**Calculated density of states near the Fermi level and substitution energy across point defects in crystals that contain tellurium**

We compute the density of states near the Fermi level and substitution energy of 12 point defects in crystals that contain tellurium with rev-vdW-DF2, using Quantum ESPRESSO 7.5, and collect the results in the table.

```
crystal,crystal structure,defect,DOS within 0.4 eV of the Fermi level (states/eV per atom),substitution energy (eV)
HfPtTe2S2,Pm,"P-doped, cell of 24 atoms",0.275,1.1
AlAgSb2Te5,P3m1,"Sn-doped, cell of 36 atoms",0.283,0.3
Pt3Te2Se4,P3m1,"In-doped, cell of 36 atoms",0.298,-0.3
Pt2TeSeS2,P3m1,"Cl-doped, cell of 24 atoms",0.332,0.4
TiPtTe2Se2,Pm,"S-doped, cell of 24 atoms",0.339,-0.4
GaGe2SbTe5,P3m1,"Si-doped, cell of 36 atoms",0.358,0.5
TiMoTe2S2,P3m1,"Sc-doped, cell of 24 atoms",0.388,-0.5
TiMoTe2Se2,P3m1,"Br-doped, cell of 24 atoms",0.459,-1.3
PtTe,R-3m,"Br-doped, cell of 28 atoms",0.464,0.2
ZrMoTe2Se2,P3m1,"Bi-doped, cell of 24 atoms",0.486,2.3
AuGe2SbTe5,P3m1,"Cd-doped, cell of 36 atoms",0.493,-0.4
HfTeSe,P-6m2,"Ta-doped, cell of 24 atoms",0.554,1.7
```

At 0.554 states/eV per atom, the density of states near the Fermi level of Ta-doped HfTeSe exceeds that of every other crystal here, and at 0.275 states/eV per atom, the density of states near the Fermi level of P-doped HfPtTe2S2 falls below all the rest. The substitution energy does not follow the density of states near the Fermi level in any clear way here. The density of states near the Fermi level barely separates Br-doped TiMoTe2Se2 (0.459 states/eV per atom) from Br-doped PtTe (0.464 states/eV per atom), yet their substitution energy differs clearly, at -1.3 eV and 0.2 eV.